### Calculated band gap, maximum zone-centre phonon frequency without LO shift and volume per atom of crystals of space group P-3m1 that contain oxygen

The table below lists the band gap, maximum zone-centre phonon frequency without LO shift and volume per atom of 9 crystals of space group P-3m1 that contain oxygen, calculated with PBEsol in the unnamed plane-wave code.

```
crystal,band gap (eV),"max. phonon at Γ, no LO shift (cm⁻¹)",volume per atom (Å³)
Ti3SnPb2O9,1.313,786,12.0
Mg2SnO4,2.053,719,12.1
Hf2NbO6,0.000,588,10.5
Mg2GeO4,3.436,776,11.0
K3NaSe2O8,3.820,904,15.9
Hf2GeO6,2.153,591,10.2
Ba2Ti3PbO9,1.805,749,12.4
Y2CN2O2,3.906,2112,13.7
Mg2SiO4,4.679,957,10.5
```

Where the maximum zone-centre phonon frequency without LO shift is higher, the band gap is mostly larger as well. Ti3SnPb2O9 goes against this trend. Its maximum zone-centre phonon frequency without LO shift is higher than that of Hf2GeO6, 786 cm⁻¹ against 591 cm⁻¹. Yet its band gap is smaller, 1.313 eV against 2.153 eV. A similar maximum zone-centre phonon frequency without LO shift does not mean a similar band gap here: Hf2NbO6 and Hf2GeO6 have maximum zone-centre phonon frequencies without LO shift of 588 cm⁻¹ and 591 cm⁻¹, but band gaps of 0.000 eV and 2.153 eV.